Listed here are 12 single layers together with their ionisation energy, mean nearest-neighbour distance and electron affinity. The calculations used TPSS as implemented in VASP 6.6.1.

| crystal | ionisation energy (eV) | mean nearest-neighbour distance (Å) | electron affinity (eV) |
|---|---|---|---|
| NiBr2 | 6.2 | 2.5475 | 5.10 |
| Al3BN4 | 5.4 | 1.6229 | 2.22 |
| AlB3N4 | 5.6 | 1.5010 | 1.31 |
| AlN | 5.3 | 1.8005 | 2.21 |
| PbBi2Te4 | 5.5 | 3.1487 | 4.40 |
| AuBr | 5.4 | 2.4985 | 3.30 |
| TiS2 | 5.8 | 2.4288 | 5.73 |
| AlBN2 | 5.3 | 1.5386 | 1.77 |
| MnBi2Te4 | 4.9 | 2.9954 | 3.99 |
| CuF2 | 7.7 | 1.9292 | 6.68 |
| BiSb3Te4Se2 | 5.1 | 2.9889 | 4.40 |
| BN | 5.8 | 1.4505 | 0.98 |

On the whole, mean nearest-neighbour distance follows electron affinity: where the electron affinity is larger, the mean nearest-neighbour distance tends to be larger. Compare CuF2 with MnBi2Te4. CuF2 has the larger electron affinity, 6.68 eV against 3.99 eV, and still its mean nearest-neighbour distance of 1.9292 Å is smaller than the 2.9954 Å of MnBi2Te4. The mean nearest-neighbour distance is largest for PbBi2Te4 and smallest for BN, at 3.1487 Å and 1.4505 Å respectively.